Films with (001) faces: calculated surface energy and mean nearest-neighbour distance

The following data cover 13 films with (001) faces. For each crystal they give the surface energy and mean nearest-neighbour distance, calculated with SevenNet-l3i5 in SevenNet.

| crystal | crystal structure | film | surface energy (J/m²) | mean nearest-neighbour distance (Å) |
|---|---|---|---|---|
| BaSe(001) | rock salt | 6.6 Å | 0.24 | 3.21 |
| Fe2Ni(001) | I4/mmm | 11.1 Å | 2.27 | 2.46 |
| Mn2As(001) | P4/nmm | 12.6 Å | 1.20 | 2.46 |
| PtSi(001) | Pnma | 11.9 Å | 1.29 | 2.45 |
| NiPdGe(001) | P4/nmm | 18.6 Å | 1.17 | 2.45 |
| FeCo(001) | Imma | 11.9 Å | 2.62 | 2.43 |
| NiRuSi2(001) | P2_1 | 4.6 Å | 1.60 | 2.37 |
| HfTi2N3(001) | Immm | 18.3 Å | 2.40 | 2.13 |
| ZrHfO4(001) | P2_1 | 10.4 Å | 1.90 | 2.06 |
| HfTiO4(001) | P2/c | 10.1 Å | 1.03 | 1.96 |
| Ta2O5(001) | C2/c | 13.4 Å | 1.37 | 1.89 |
| LiGaO2(001) | P4_12_12 | 9.6 Å | 1.28 | 1.85 |
| GeO2(001) | rutile | 8.7 Å | 1.80 | 1.84 |

Across the table, the surface energy is highest for FeCo(001) and lowest for BaSe(001). The two values are 2.62 J/m² and 0.24 J/m². Within this table, the mean nearest-neighbour distance and the surface energy show no evident correlation. The mean nearest-neighbour distance is almost identical for Fe2Ni(001) (2.46 Å) and PtSi(001) (2.45 Å). The surface energy, by contrast, is 2.27 J/m² for Fe2Ni(001) and 1.29 J/m² for PtSi(001).